Crystals of space group Pmmn: volume per atom, shear modulus, transverse speed of sound and bulk modulus

The volume per atom, shear modulus, transverse speed of sound and bulk modulus of 14 crystals of space group Pmmn were calculated with PBEsol in VASP 6.6.1, and the results are collected in the following table.

```
crystal,volume per atom (Å³),shear modulus (GPa),transverse speed of sound (km/s),bulk modulus (GPa)
ScAlN2,9.82,164,6.2,231.2
AlAg,16.09,42,2.5,106.5
Pb2SeS,27.08,31,2.0,56.8
ScInN2,11.89,114,4.2,194.1
MgCdO2,11.28,72,3.4,150.5
PdSi,13.92,54,2.6,175.1
Na4SeS,24.25,17,2.7,27.9
AlCu,13.22,50,3.0,121.4
MgPbS2,21.74,33,2.4,65.4
CuIr,13.05,93,2.4,244.8
Zr2CN,12.30,182,5.1,252.1
CuAg,14.19,35,1.9,135.0
PtRu5,13.58,178,3.5,339.4
RuC2,9.23,97,3.6,193.9
```

A higher transverse speed of sound is, for most entries, accompanied by a higher shear modulus. The trend does not hold for Na4SeS and CuIr. Although the transverse speed of sound of Na4SeS, 2.7 km/s, is higher than that of CuIr, 2.4 km/s, the shear modulus of Na4SeS (17 GPa) is lower than that of CuIr (93 GPa). The mean transverse speed of sound is 5.2 km/s for the 3 crystals that contain nitrogen and 2.7 km/s for all other crystals in the table. Among these crystals, ScAlN2 has the highest transverse speed of sound (6.2 km/s) and CuAg the lowest transverse speed of sound (1.9 km/s).